For 9 crystals that contain nickel, the density of states near the Fermi level, degree of spin polarisation near the Fermi level and maximum atomic spin moment were calculated with LDA (VWN) in FLEUR and are given below. Before these calculations, all structures were relaxed with PBE.

```
crystal     structure  DOS within 0.2 eV of the Fermi level (states/eV per atom)  degree of spin polarisation (%)  max. spin moment of an atom (μB)
Al2CoNi        P4/mmm                                                        0.7                             4.65                              0.18
MnInNi2       Heusler                                                        0.7                            32.97                              3.44
MnNi2Ge       Heusler                                                        0.7                            24.84                              3.29
Co2NiCu4Pt       P4mm                                                        0.8                            53.78                              1.66
FeNiGe       P6_3/mmc                                                        1.1                            53.87                              2.16
Fe4Co3Ni       I4/mmm                                                        1.2                            72.52                              2.72
CoNiPd2        P4/mmm                                                        1.6                            79.91                              1.95
Co2NiPt3        P-3m1                                                        1.7                            62.62                              1.94
NiPt               P2                                                        1.7                            53.94                              0.79
```

Where the density of states near the Fermi level is higher, the degree of spin polarisation near the Fermi level is usually higher too. Compare NiPt and Fe4Co3Ni: density of states near the Fermi level 1.7 states/eV per atom and 1.2 states/eV per atom, degree of spin polarisation near the Fermi level 53.94 % and 72.52 %. Despite the higher density of states near the Fermi level, NiPt has the lower degree of spin polarisation near the Fermi level. Of the entries, 3 contain platinum. Their mean density of states near the Fermi level is 1.4 states/eV per atom, compared with 1.0 states/eV per atom for the remainder.